Calculated values of distance to the site's neighbours, change in volume per atom and maximum gap near the Fermi level are given for 13 point defects in crystals that contain aluminium. All calculations were carried out in the unnamed plane-wave code at the PBEsol level.

```json
[
  {"crystal": "YAl3B4O12", "crystal structure": "R32", "defect": "Ga-doped, cell of 40 atoms", "mean distance to neighbours (Å)": 1.77, "change in volume (%)": 2.5, "max. gap near the Fermi level (eV)": 4.796},
  {"crystal": "Al3GaO6", "crystal structure": "Cm", "defect": "H-doped, cell of 40 atoms", "mean distance to neighbours (Å)": 2.14, "change in volume (%)": 1.9, "max. gap near the Fermi level (eV)": 3.899},
  {"crystal": "Sr2TaAlO6", "crystal structure": "Fm-3m", "defect": "Zn-doped, cell of 40 atoms", "mean distance to neighbours (Å)": 1.99, "change in volume (%)": 1.3, "max. gap near the Fermi level (eV)": 3.488},
  {"crystal": "TaNbAl2O8", "crystal structure": "Cm", "defect": "Cd-doped, cell of 36 atoms", "mean distance to neighbours (Å)": 2.16, "change in volume (%)": 3.9, "max. gap near the Fermi level (eV)": 3.127},
  {"crystal": "Sr2NbAlO6", "crystal structure": "Fm-3m", "defect": "Ge-doped, cell of 40 atoms", "mean distance to neighbours (Å)": 1.89, "change in volume (%)": 0.5, "max. gap near the Fermi level (eV)": 3.102},
  {"crystal": "AlGa3O6", "crystal structure": "R3", "defect": "Sn-doped, cell of 40 atoms", "mean distance to neighbours (Å)": 2.13, "change in volume (%)": 3.0, "max. gap near the Fermi level (eV)": 2.793},
  {"crystal": "NbAlO4", "crystal structure": "C2/m", "defect": "S-doped, cell of 48 atoms", "mean distance to neighbours (Å)": 2.20, "change in volume (%)": 2.4, "max. gap near the Fermi level (eV)": 2.752},
  {"crystal": "AlAgO2", "crystal structure": "R-3m", "defect": "Cd-doped, cell of 28 atoms", "mean distance to neighbours (Å)": 2.21, "change in volume (%)": 4.2, "max. gap near the Fermi level (eV)": 1.530},
  {"crystal": "GaAlP2", "crystal structure": "P3m1", "defect": "2.78% Se", "mean distance to neighbours (Å)": 2.52, "change in volume (%)": 0.5, "max. gap near the Fermi level (eV)": 1.398},
  {"crystal": "Al5GaAs6", "crystal structure": "Pmm2", "defect": "S-doped, cell of 48 atoms", "mean distance to neighbours (Å)": 2.46, "change in volume (%)": -0.5, "max. gap near the Fermi level (eV)": 1.334},
  {"crystal": "Zn3AlInO6", "crystal structure": "R3m", "defect": "Ga-doped, cell of 44 atoms", "mean distance to neighbours (Å)": 1.89, "change in volume (%)": 0.6, "max. gap near the Fermi level (eV)": 1.250},
  {"crystal": "Al4SbP3", "crystal structure": "Cm", "defect": "S-doped, cell of 32 atoms", "mean distance to neighbours (Å)": 2.42, "change in volume (%)": -0.6, "max. gap near the Fermi level (eV)": 0.594},
  {"crystal": "Sr3Al2O6", "crystal structure": "I4/mmm", "defect": "P-doped, cell of 44 atoms", "mean distance to neighbours (Å)": 2.23, "change in volume (%)": 4.2, "max. gap near the Fermi level (eV)": 0.468}
]
```

For the subset of 10 crystals that contain oxygen, the average change in volume per atom amounts to 2.5 %, whereas the other crystals average -0.2 %. Within this set, the maximum gap near the Fermi level cannot be inferred from the change in volume per atom in any clear way.